# Point defects in crystals that contain nitrogen: maximum atomic spin moment and maximum gap near the Fermi level

For this exercise, 11 point defects in crystals that contain nitrogen were calculated with LDA in SIESTA, and the table gives their maximum atomic spin moment and maximum gap near the Fermi level. A relaxation with PBE preceded these calculations and provided the crystal structures.

```
crystal     crystal structure                                                                 defect  max. spin moment of an atom (μB)  max. gap near the Fermi level (eV)
ScN                 rock salt                                           Sc vacancy, cell of 31 atoms                              0.10                                0.27
Si2GeSn3N8                 Pm                             Si vacancy (site 1 of 2), cell of 27 atoms                              0.45                                0.45
Li3N                   P6/mmm      C-doped, +1% biaxial strain in the (0001) plane, cell of 32 atoms                              0.57                                0.59
Si2PbN4                 I-42d                                             Al-doped, cell of 28 atoms                              0.07                                1.03
Ge3N4                    P31c                             Ge vacancy (site 2 of 2), cell of 27 atoms                              0.80                                1.29
Sc3Al2InN6               P3m1                                             Hg-doped, cell of 36 atoms                              0.14                                1.74
Al3Ga2InN6                 P1                             Ga vacancy (site 2 of 2), cell of 35 atoms                              0.65                                1.77
Si3N4                   I-43d                                            N vacancy, cell of 27 atoms                              0.20                                1.78
Li2CN2                 I4/mmm                                             Si-doped, cell of 45 atoms                              0.48                                1.82
ScAl4InN6                  Cm                                                               8.33% Cd                              0.34                                2.27
BN                   wurtzite  B vacancy, +2.4% biaxial strain in the (0001) plane, cell of 47 atoms                              0.50                                4.55
```

If we sort the crystals by maximum atomic spin moment, the maximum gap near the Fermi level goes up and down without a clear pattern. Splitting the table helps: the 3 crystals that contain scandium average 0.19 μB in maximum atomic spin moment, while the others average 0.47 μB. In this set, no crystal has a maximum atomic spin moment above that of the Ge vacancy in Ge3N4 (0.80 μB), and none has one below that of Al-doped Si2PbN4 (0.07 μB).